This file covers 18 crystals that contain silicon. Their minimum direct gaps are results of calculations with HSE06+D3(BJ) in VASP 6.6.1, not measured values. The crystal structures were relaxed beforehand with PBE. Mean atomic masses are derived from the formulas and do not depend on the calculations.

```
crystal     structure  minimum direct gap (eV)  mean atomic mass (u)
HgSiPN           P3m1                    0.889                 68.41
ZnIn4SiN6          Cm                    1.112                 53.07
Si4PbC5           R3m                    1.863                 37.96
Si2SnC3          P3m1                    3.380                 35.15
SnSiO4         Pmn2_1                    3.493                 35.13
SiSe2           I-42d                    3.510                 62.01
Si4SnC5           R3m                    3.584                 29.11
SiC              P3m1                    3.923                 20.05
K2Si2Pb2O7        P-3                    4.422                 50.83
SiS2            I-42d                    4.462                 30.74
ZnCdSi2O6          R3                    4.684                 33.00
Si3GeO8          Cmmm                    5.587                 23.74
Si5GeN8            Pm                    5.648                 23.22
Si2GeO6          C222                    6.234                 24.98
Mg2SiO4        spinel                    6.624                 20.10
BeSiN2         Pna2_1                    6.685                 16.28
SiO2            I-42d                    7.519                 20.03
SiO2           P3_121                    7.727                 20.03
```

Within the table, the minimum direct gap is largest for SiO2 (P3_121), at 7.727 eV, and smallest for HgSiPN, at 0.889 eV. A higher mean atomic mass goes, for most of the crystals, with a smaller minimum direct gap.

One case that departs from this is Si2GeO6, whose mean atomic mass of 24.98 u exceeds the 20.05 u of SiC, while its minimum direct gap of 6.234 eV is larger than the 3.923 eV of SiC. A second departure from the tendency appears in the comparison of SiSe2 with Si4PbC5. Here SiSe2 has the higher mean atomic mass (62.01 u versus 37.96 u), whereas its minimum direct gap, 3.510 eV, is larger than the 1.863 eV computed for Si4PbC5.